### Computed density and mean nearest-neighbour distance, crystals that contain tin

For 7 crystals that contain tin, the table gives the density and mean nearest-neighbour distance as calculated with PBE in VASP.

| crystal | structure | density (g/cm³) | mean nearest-neighbour distance (Å) |
|---|---|---|---|
| Li2CdSn | Heusler | 5.313 | 2.92 |
| SiSn | C222 | 5.540 | 2.69 |
| Cu5AgSn6 | R-3 | 7.812 | 2.63 |
| In3Cu2Ag2Sn | Pmm2 | 8.236 | 2.77 |
| Ni4SiSn | P-6m2 | 8.366 | 2.40 |
| FeCo2SnB | P4/mmm | 8.633 | 2.10 |
| Zn3Pt4Sn3 | P2/m | 11.673 | 2.63 |

In most cases, a higher density goes together with a smaller mean nearest-neighbour distance. The tendency does not hold for Zn3Pt4Sn3 and Ni4SiSn. With 11.673 g/cm³ against 8.366 g/cm³, Zn3Pt4Sn3 has the higher density, yet its mean nearest-neighbour distance (2.63 Å) is larger than that of Ni4SiSn (2.40 Å). At the top of the range for density stands Zn3Pt4Sn3 with 11.673 g/cm³. At the bottom stands Li2CdSn with 5.313 g/cm³.